Films that contain molybdenum: work function and density of states near the Fermi level

We start with a table of 7 films that contain molybdenum. Its columns show the work function and density of states near the Fermi level, each calculated with SIESTA 5.4.2 at the vdW-DF2 level. A separate method, PBEsol, was used to relax the crystal structures before these calculations were run.

```
crystal      crystal structure                    film  work function (eV)  DOS within 0.2 eV of the Fermi level (states/eV per atom)
WMo2(010)                 C2/m                   4.4 Å                4.22                                                      1.024
W3Mo2(010)                Fmmm                   6.7 Å                4.59                                                      0.888
Nb2Mo7(111)                  –  8 Å, Nb at the surface                3.42                                                      0.834
Fe2Mo7(111)                  –  8 Å, Fe at the surface                4.19                                                      0.775
W2Mo7(111)                   –   8 Å, W at the surface                3.94                                                      0.685
TaMoC2(100)               Imm2                   8.8 Å                3.94                                                      0.554
WMoO5(010)                Amm2                   3.7 Å                5.02                                                      0.351
```

Of the crystals in the table, WMo2(010) has the highest density of states near the Fermi level, at 1.024 states/eV per atom, and WMoO5(010) has the lowest, at 0.351 states/eV per atom. Knowing the work function of a crystal in this table tells us little about its density of states near the Fermi level.